In the following table you will find 6 crystals of space group I4_1/amd that contain silicon together with their Debye temperature, elastic constant C33, Young's modulus and elastic constant C12. All of these numbers were calculated with MACE-MPA-0 in MACE.

```
crystal  elastic Debye temperature (K)  C33 (GPa)  Young's modulus (GPa)  C12 (GPa)
HfSiS4                             317        182                  80.26       37.7
ThSiO4                             426        386                 161.98       41.4
HfSiO4                             588        493                 272.25       77.8
NbWSi4                             632        591                 404.43       76.0
VWSi4                              639        529                 376.88       94.1
WMoSi4                             670        574                 460.63      120.1
```

On the whole, the Debye temperature is higher where the Young's modulus is higher, though not in every case. Compare NbWSi4 with VWSi4. Although NbWSi4 has the higher Young's modulus, 404.43 GPa against 376.88 GPa, its Debye temperature of 632 K is lower than that of VWSi4, 639 K. Of all the crystals here, WMoSi4 has the highest Young's modulus (460.63 GPa), while HfSiS4 has the lowest (80.26 GPa).